## Sheets that contain sulfur: calculated band gap, layer spacing and energy above the bulk

For 8 sheets that contain sulfur, the table reports band gap, layer spacing and energy above the bulk as obtained from calculations with PBE+D3(BJ). These calculations were carried out in GPAW.

| crystal | form | band gap (eV) | layer spacing (Å) | energy above the bulk (J/m²) |
|---|---|---|---|---|
| Ta2Se3S | 2 layers | 0.00 | 6.2437 | 0.582 |
| Nb2NiS5 | 2 layers | 0.00 | 5.9812 | 0.487 |
| Ta2PdSeS5 | 2 layers | 0.00 | 5.8153 | 0.549 |
| Zr2TeSe2S | 2 layers | 0.00 | 6.2651 | 0.453 |
| Pt3Se5S | 3 layers | 0.00 | 4.8918 | 0.702 |
| TaSnS4 | 2 layers | 0.00 | 5.6702 | 0.428 |
| NbSnSe2S2 | 2 layers | 0.00 | 5.7809 | 0.455 |
| Sn2TeSeS2 | 2 layers | 0.00 | 6.0724 | 0.373 |

The table shows no clear relation between the layer spacing and the energy above the bulk.